## Computed gap between filled and empty levels and defect formation energy for a set of point defects in crystals that contain hydrogen

This entry collects gap between filled and empty levels and defect formation energy for 6 point defects in crystals that contain hydrogen. The values come from PBEsol calculations carried out in ABINIT 10.8.3.

```
crystal  crystal structure                                                                 defect  gap between filled and empty levels (eV)  defect formation energy (eV)
CsRbH2                Cmmm  Rb vacancy, +1.2% biaxial strain in the (110) plane, cell of 31 atoms                                      0.00                          2.14
KHF2                I4/mcm                                            K vacancy, cell of 31 atoms                                      0.00                          6.84
LiH2N                  I-4                            Li vacancy (13-fold site), cell of 31 atoms                                      0.12                          3.47
NaHO                P2_1/m                                       F interstitial, cell of 25 atoms                                      0.00                         −1.73
AlH3                  Pnnm                              H vacancy (site 2 of 4), cell of 47 atoms                                      0.61                          1.36
PH4F                P6_3mc                              H vacancy (next to 1 F), cell of 35 atoms                                      1.04                          2.03
```

In this table there is no clear relation between the defect formation energy and the gap between filled and empty levels.

Only neutral defects are considered, and the pure elements serve as the source and sink of atoms for their energies.